The following elastic constant C44, bulk modulus and linear thermal expansion coefficient at 300 K of 7 crystals that contain antimony were calculated with VASP 6.6.1 at the PBEsol level.

\begin{tabular}{lrrrr}
\hline
crystal & structure & C44 (GPa) & bulk modulus (GPa) & linear thermal expansion at 300 K (×10⁻⁶/K) \\
\hline
Al4Sb3As & P3m1 & 24 & 56.79 & 3.4 \\
B4SbP3 & P-43m & 153 & 147.77 & 3.5 \\
Al3InSb4 & P-43m & 34 & 50.98 & 4.3 \\
Ga2BSb3 & P3m1 & 34 & 62.21 & 6.8 \\
Ga2SbAs & R3m & 31 & 58.35 & 7.1 \\
PdSbS & P2\_13 & 32 & 106.20 & 8.7 \\
MgNi2Sb & Heusler & 74 & 128.30 & 20.2 \\
\hline
\end{tabular}

As a rule, though not strictly, elastic constants C44 and bulk moduli rise together in this table. The tendency does not hold for Al3InSb4 and Ga2SbAs. With a higher elastic constant C44 (34 GPa against 31 GPa), Al3InSb4 still has a lower bulk modulus (50.98 GPa against 58.35 GPa). B4SbP3 has the highest elastic constant C44 in the table (153 GPa), and Al4Sb3As has the lowest elastic constant C44 (24 GPa).